Table of mean nearest-neighbour distance, minimum direct gap and surface energy for films with (0001) faces

Here we collect calculated mean nearest-neighbour distance, minimum direct gap and surface energy for 13 films with (0001) faces. The calculations used PBE and were run in VASP.

\begin{tabular}{lrrrrr}
\hline
crystal & crystal structure & film & mean nearest-neighbour distance (Å) & minimum direct gap (eV) & surface energy (J/m²) \\
\hline
SiO2(0001) & P3\_121 & 12.9 Å & 1.61 & 3.7 & 2.221 \\
MgSiO3(0001) & R-3 & 18.3 Å & 1.83 & 4.2 & 0.983 \\
ZnSnO3(0001) & R-3 & 9.5 Å & 2.00 & 1.9 & 0.343 \\
MgO(0001) & P6\_3/mmc & 8.5 Å & 2.03 & 3.5 & 0.793 \\
Y2O3(0001) & R-3c & 5.1 Å & 2.11 & 2.4 & 1.264 \\
HfC(0001) & P6\_3/mmc & 4.6 Å & 2.16 & 1.0 & 1.565 \\
Lu2O3(0001) & P-3m1 & 11.5 Å & 2.22 & 4.0 & 0.745 \\
Rh2S3(0001) & R-3c & 7.9 Å & 2.28 & 0.5 & 0.965 \\
LaCl3(0001) & P6\_3/m & 6.6 Å & 2.80 & 3.4 & 0.343 \\
CaMg2Bi2(0001) & P-3m1 & 15.2 Å & 2.98 & 0.5 & 0.476 \\
Te(0001) & P3\_221 & 6.0 Å & 3.10 & 0.9 & 0.189 \\
Na3Sb(0001) & P6\_3/mmc & 14.3 Å & 3.12 & 0.5 & 0.258 \\
K3P(0001) & P6\_3/mmc & 20.3 Å & 3.34 & 0.3 & 0.208 \\
\hline
\end{tabular}

Crystals with a larger mean nearest-neighbour distance mostly have a smaller minimum direct gap, though this is a tendency and not a strict rule. Compare Lu2O3(0001) with ZnSnO3(0001). Although Lu2O3(0001) has the larger mean nearest-neighbour distance (2.22 Å versus 2.00 Å), its minimum direct gap of 4.0 eV is larger than the 1.9 eV of ZnSnO3(0001).